For 9 crystals that contain antimony we give the volume per atom and band gap. All values were computed with PBE+D3 using SIESTA.

\begin{tabular}{lrr}
\hline
crystal & volume per atom (Å³) & band gap (eV) \\
\hline
GaInSb2 (Ima2) & 32.92 & 0.000 \\
SbSeI (Pnma) & 32.61 & 1.277 \\
BiSbTe2Se (C2/m) & 32.35 & 0.000 \\
BiSbTe2Se (Cm) & 32.35 & 0.146 \\
BiSbTe2Se (P2/m) & 31.71 & 0.000 \\
In3Sb3Te8Se (Cm) & 31.64 & 0.000 \\
Sb2TeSeS (R3m) & 28.13 & 0.478 \\
Ga4Sb2AsP (Pm) & 25.86 & 0.000 \\
CaSbAsO6 (P312) & 13.09 & 2.492 \\
\hline
\end{tabular}

At 32.92 Å³, the volume per atom of GaInSb2 is the largest in the table. That of CaSbAsO6, 13.09 Å³, is the smallest. The volume per atom and the band gap appear unrelated for these crystals. The mean volume per atom is 31.46 Å³ over the 6 crystals that contain selenium and 23.96 Å³ over the remainder.